# Computed density of states near the Fermi level and maximum shift of a host atom for a set of point defects in crystals that contain phosphorus

We calculate the density of states near the Fermi level and maximum shift of a host atom of 11 point defects in crystals that contain phosphorus with PBE, using VASP, and collect the results in the table below.

| crystal | crystal structure | defect | DOS within 0.4 eV of the Fermi level (states/eV per atom) | max. shift of a host atom (Å) |
|---|---|---|---|---|
| GaB5PN5 | P3m1 | N vacancy (site 1 of 5), cell of 47 atoms | 0.05 | 1.620 |
| Ga2PN | P3m1 | N vacancy, cell of 35 atoms | 0.14 | 0.698 |
| In2PN | R3m | N vacancy, cell of 27 atoms | 0.19 | 0.611 |
| Hf2PN | R-3m | Hf interstitial, cell of 29 atoms | 0.39 | 0.584 |
| Hg2PBr | R3m | Br vacancy, cell of 27 atoms | 0.17 | 0.526 |
| In3AsPN | P3m1 | As vacancy, cell of 23 atoms | 0.17 | 0.316 |
| AlMo4P2C | P-3m1 | Mo vacancy (next to 3 P), cell of 31 atoms | 0.68 | 0.188 |
| LiCu2P2 | I4/mmm | Cu-on-P antisite, cell of 25 atoms | 0.27 | 0.165 |
| WP2 | Cmc2_1 | P vacancy (5-fold site), cell of 35 atoms | 0.34 | 0.150 |
| TaNbWP3 | P3m1 | P-on-W antisite, cell of 24 atoms | 0.32 | 0.068 |
| LaNi2P2 | I4/mmm | La vacancy, cell of 24 atoms | 0.57 | 0.043 |

The density of states near the Fermi level ranges from 0.05 states/eV per atom for the N vacancy in GaB5PN5 up to 0.68 states/eV per atom for the Mo vacancy in AlMo4P2C. The density of states near the Fermi level and the maximum shift of a host atom mostly move in opposite directions: where the density of states near the Fermi level is higher, the maximum shift of a host atom is usually smaller. The Hf interstitial in Hf2PN does not fit this tendency: its density of states near the Fermi level is higher than that of the Cu-on-P antisite in LiCu2P2 (0.39 states/eV per atom against 0.27 states/eV per atom), yet its maximum shift of a host atom is larger, 0.584 Å against 0.165 Å. You find a further exception in the Mo vacancy in AlMo4P2C and the P-on-W antisite in TaNbWP3. Although the Mo vacancy in AlMo4P2C has the higher density of states near the Fermi level, 0.68 states/eV per atom compared with 0.32 states/eV per atom for the P-on-W antisite in TaNbWP3, its maximum shift of a host atom of 0.188 Å is larger than the 0.068 Å of the P-on-W antisite in TaNbWP3. If you average the density of states near the Fermi level over the 5 crystals that contain nitrogen, you get 0.19 states/eV per atom. For the remaining crystals you get 0.39 states/eV per atom.